Calculated minimum direct gap, surface energy, electron affinity and mean nearest-neighbour distance for films with (110) faces

The table below lists the minimum direct gap, surface energy, electron affinity and mean nearest-neighbour distance of 6 films with (110) faces, all calculated with r2SCAN in the unnamed code.

```
crystal      crystal structure    film  minimum direct gap (eV)  surface energy (J/m²)  electron affinity (eV)  mean nearest-neighbour distance (Å)
HfO2(110)               Pca2_1   3.6 Å                     4.81                    1.3                     1.9                                1.975
TlPbI3(110)               Cmcm  13.1 Å                     2.69                    0.2                     3.5                                3.181
NbN(110)                I4_1md  13.4 Å                     0.48                    2.9                     2.5                                2.169
TiO2(110)             P4_2/mnm  13.0 Å                     2.48                    0.6                     5.2                                1.865
ZrTiO4(110)               C2/m   3.7 Å                     4.28                    0.7                     3.4                                1.857
HgTe(110)          zinc blende   6.9 Å                     0.99                    0.2                     4.1                                2.795
```

Taken as a whole, the entries with a larger electron affinity show a lower surface energy in most cases. One departure concerns TiO2(110) and TlPbI3(110). The electron affinity is 5.2 eV for TiO2(110) and 3.5 eV for TlPbI3(110), while the surface energy is 0.6 J/m² and 0.2 J/m² respectively, so the surface energy of TiO2(110) is higher despite the larger electron affinity. The electron affinity is largest for TiO2(110) and smallest for HfO2(110), with values of 5.2 eV and 1.9 eV respectively.